### Worked example: mean nearest-neighbour distance and density for crystals of four elements

The mean nearest-neighbour distance and density of 8 crystals of four elements are given below. These values come from calculations with LDA in the unnamed plane-wave code. One column is not a calculated result. The mean atomic mass follows from the formula of each crystal. The volumes here come from LDA, which usually makes them slightly smaller than measured. The densities are then slightly too high.

```
crystal	structure	mean nearest-neighbour distance (Å)	density (g/cm³)	mean atomic mass (u)
AlGa2InSb4	Pm	2.644	5.440	96.04
Ge2Pb2Te3S3	Cm	2.612	6.895	103.86
SiGeSnPb	Pmm2	2.544	6.299	106.66
Ga2In2Sb3P	Cmm2	2.536	5.628	95.67
Pt2TeSe2S	P3m1	2.534	9.744	117.96
Sr2ZrTiO6	I4/m	2.076	5.514	41.03
Sr3Fe2CuO6	P4/mmm	2.051	6.019	44.51
Li2TaVO6	C2/m	1.886	5.348	34.18
```

For Pt2TeSe2S the density is 9.744 g/cm³, the highest value in the table. For Li2TaVO6 it is 5.348 g/cm³, the lowest value. Next we compare the density with the mean atomic mass. Crystals with a higher density mostly have a higher mean atomic mass as well.

Sr3Fe2CuO6 and AlGa2InSb4 run against this tendency. Although Sr3Fe2CuO6 has the higher density (6.019 g/cm³, compared with 5.440 g/cm³ for AlGa2InSb4), its mean atomic mass of 44.51 u is lower than the 96.04 u of AlGa2InSb4. The density of a crystal is its mean atomic mass divided by its volume per atom. For AlGa2InSb4 the mean atomic mass is the larger one. Its volume per atom, however, is 29.3 Å³, compared with 12.3 Å³ for Sr3Fe2CuO6. This larger volume makes AlGa2InSb4 the less dense of the two. For AlGa2InSb4 and Li2TaVO6, the density is almost the same, at 5.440 g/cm³ and 5.348 g/cm³. The mean atomic mass is clearly different. It is 96.04 u for AlGa2InSb4 and 34.18 u for Li2TaVO6.